The table below lists formation energy and net spin moment per atom outside the frozen 4f shells for 6 crystals of four elements, calculated with PBE in VASP. Unlike the other columns, the mean atomic mass is taken from the formula rather than calculated.

| crystal | structure | formation energy (eV/atom) | mean atomic mass (u) | net moment per atom, without frozen 4f (μB) |
|---|---|---|---|---|
| Ho2TmCo2Ge7 | Amm2 | -0.584 | 93.8 | 0.00 |
| Tb4LuCo2As | I4/mcm | -0.485 | 125.4 | 0.00 |
| Nd2Sc2Mn4Ge7 | Fmm2 | -0.476 | 73.8 | 0.27 |
| Tm2Al2CoGe4 | Cmce | -0.455 | 82.4 | 0.00 |
| Tb3MnNiB6 | P6_3/m | -0.271 | 59.6 | 0.10 |
| PrDy2Fe6Ni3 | R-3m | -0.112 | 81.4 | 1.14 |

There is a tendency for net spin moment per atom outside the frozen 4f shells and formation energy to go up together, with some exceptions. The tendency does not hold for Nd2Sc2Mn4Ge7 and Tm2Al2CoGe4. Although Nd2Sc2Mn4Ge7 has the larger net spin moment per atom outside the frozen 4f shells, 0.27 μB compared with 0.00 μB, its formation energy of -0.476 eV/atom is lower than the -0.455 eV/atom of Tm2Al2CoGe4. Some of these crystals exist only on paper, and calculations of this kind cannot show whether all of them can be made.